## Calculated substitution energy and density of states near the Fermi level for selenium-doped crystals

The substitution energy and density of states near the Fermi level given here for 10 selenium-doped crystals are results of PBEsol calculations carried out with the unnamed code.

| crystal | crystal structure | defect | substitution energy (eV) | DOS within 0.4 eV of the Fermi level (states/eV per atom) |
|---|---|---|---|---|
| CaCdBiF | P4/nmm | Se-doped, cell of 32 atoms | −1.173 | 0.131 |
| GaIn2AsN2 | Imm2 | Se-doped, cell of 30 atoms | −0.982 | 0.128 |
| SrZn2Sb2 | P-3m1 | Se-doped, cell of 30 atoms | −0.572 | 0.130 |
| Ca4In2N | I4_1/amd | Se-doped, cell of 28 atoms | −0.282 | 0.300 |
| Ca2CuBr2O2 | – | Se-doped, sheet, cell of 28 atoms | 2.090 | 0.184 |
| Ta2F | Fmmm | Se-doped, cell of 36 atoms | 2.388 | 0.673 |
| TiVRuC | P-3m1 | Se-doped, cell of 32 atoms | 2.950 | 0.712 |
| BaRuO3 | P6_3/mmc | Se-doped, cell of 30 atoms | 4.055 | 0.702 |
| W2MoN3 | P-6m2 | Se-doped, +2% biaxial strain in the (0001) plane, cell of 24 atoms | 4.242 | 0.509 |
| Ta2W2CN3 | P3m1 | Se-doped, cell of 32 atoms | 4.761 | 0.278 |

A density of states near the Fermi level of 0.712 states/eV per atom is calculated for Se-doped TiVRuC, the highest value in the table. The lowest, 0.128 states/eV per atom, belongs to Se-doped GaIn2AsN2. Crystals with a higher density of states near the Fermi level tend to have a higher substitution energy as well. Se-doped Ta2F does not follow this tendency. Compared with Se-doped Ta2W2CN3, it has the higher density of states near the Fermi level (0.673 states/eV per atom against 0.278 states/eV per atom), but the lower substitution energy (2.388 eV against 4.761 eV). The tendency is likewise not followed by Se-doped TiVRuC when compared with Se-doped W2MoN3. With 0.712 states/eV per atom against 0.509 states/eV per atom, the density of states near the Fermi level of Se-doped TiVRuC is higher, while its substitution energy of 2.950 eV is lower than the substitution energy of 4.242 eV found for Se-doped W2MoN3. A mean density of states near the Fermi level of 0.205 states/eV per atom is found for the 3 crystals that contain calcium, compared with 0.447 states/eV per atom for the rest. All defects are taken as neutral. Their energies are given for atoms exchanged with the pure elements.